## Table of minimum direct gap, ionisation energy and electron affinity for films that contain indium

This page lists the minimum direct gap, ionisation energy and electron affinity of 9 films that contain indium. I calculated all values with PBE in CP2K. Before these calculations, the structures had been relaxed with PBEsol.

| crystal | crystal structure | film | minimum direct gap (eV) | ionisation energy (eV) | electron affinity (eV) |
|---|---|---|---|---|---|
| Al3In2AsP4(100) | Imm2 | 4.0 Å | 2.10 | 5.935 | 3.83 |
| Sc2InN3(10-10) | P-3m1 | 8.4 Å | 0.30 | 3.711 | 3.46 |
| In6AsP5(010) | Cm | 6.3 Å | 0.82 | 5.200 | 4.69 |
| In2O3(100) | Pbcn | 4.0 Å | 0.99 | 6.127 | 5.18 |
| GaInN2(010) | Pmc2_1 | 5.8 Å | 1.01 | 5.219 | 4.23 |
| ScAlIn2N4(110) | – | 9 Å, Al at the surface | 0.85 | 4.333 | 4.12 |
| AlInO3(10-10) | P6_3/mmc | 11.3 Å | 1.47 | 5.670 | 4.32 |
| LiInO2(100) | I4_1/amd | 4.3 Å | 2.07 | 5.553 | 3.66 |
| InBAsN(11-20) | R3m | 6.9 Å | 0.43 | 4.653 | 4.35 |

Crystals with a larger minimum direct gap mostly have a higher ionisation energy as well, though not in every case. One case against the trend: for LiInO2(100) the minimum direct gap is 2.07 eV and the ionisation energy is 5.553 eV, for In2O3(100) the minimum direct gap is 0.99 eV and the ionisation energy is 6.127 eV. The larger minimum direct gap here comes with the lower ionisation energy. The largest minimum direct gap in the table belongs to Al3In2AsP4(100) (2.10 eV), the smallest to Sc2InN3(10-10) (0.30 eV).